We calculated the change in volume per atom and density of states near the Fermi level for 16 point defects in crystals that contain copper with r2SCAN in the unnamed code. The results are given in the table.

| crystal | crystal structure | defect | change in volume (%) | DOS within 0.4 eV of the Fermi level (states/eV per atom) |
|---|---|---|---|---|
| ThCu2 | P6/mmm | 8.33% Co | -0.20 | 0.69 |
| Ni4CuAuSn2 | R-3m | Al-doped, cell of 32 atoms | -1.37 | 0.52 |
| Cu3Pt | Cu3Au type | Ni-doped, cell of 32 atoms | -1.23 | 0.51 |
| Ti3Ta3Cu2Ru4 | P-3m1 | 16.7% Sc | 1.04 | 0.49 |
| TiAlCu2 | Heusler | Zn-doped, cell of 32 atoms | -0.33 | 0.40 |
| Cu3AsSe4 | I-42m | P-doped, cell of 32 atoms | -1.26 | 0.35 |
| CuAu5Sn6 | P-3m1 | 6.67% Zn | -0.18 | 0.32 |
| Cu3AsS4 | I-42m | I-doped, cell of 32 atoms | 3.43 | 0.30 |
| CuSn | NiAs type | 6.25% In | -0.07 | 0.28 |
| MgAl2Cu | Cmcm | Cd-doped, cell of 48 atoms | 0.25 | 0.25 |
| Al3Cu2 | P-3m1 | Ga-doped, cell of 30 atoms | 0.10 | 0.23 |
| LaCu2Si2 | I4/mmm | Zn-doped, cell of 25 atoms | 0.71 | 0.23 |
| Sr2Cu3O5 | Cmmm | In-doped, cell of 40 atoms | 2.07 | 0.20 |
| CaCuO2 | P4/mmm | Te-doped, cell of 32 atoms | 3.94 | 0.13 |
| GaCuS2 | Cm | 11.1% Mg, −1% biaxial strain in the (10-10) plane | 1.94 | 0.13 |
| CuAsS | Pnma | Fe-doped, cell of 24 atoms | 0.08 | 0.10 |

Of all entries, Te-doped CaCuO2 had the largest change in volume per atom (3.94 %) and Al-doped Ni4CuAuSn2 the smallest change in volume per atom (-1.37 %). As a rule, though not without exceptions, the crystals with the larger change in volume per atom were those with the lower density of states near the Fermi level. One exception was I-doped Cu3AsS4. Its change in volume per atom of 3.43 % was larger than the 0.08 % of Fe-doped CuAsS, but its density of states near the Fermi level of 0.30 states/eV per atom was higher than the 0.10 states/eV per atom of Fe-doped CuAsS. Likewise, Ti3Ta3Cu2Ru4 with 16.7% Sc did not follow the pattern. Its change in volume per atom was 1.04 %, larger than the -0.07 % of CuSn with 6.25% In, while its density of states near the Fermi level was 0.49 states/eV per atom and thus higher than the 0.28 states/eV per atom found for CuSn with 6.25% In. We split the table into the 3 crystals that contain sulfur and the others. The mean change in volume per atom was 1.82 % for the first group and 0.27 % for the second.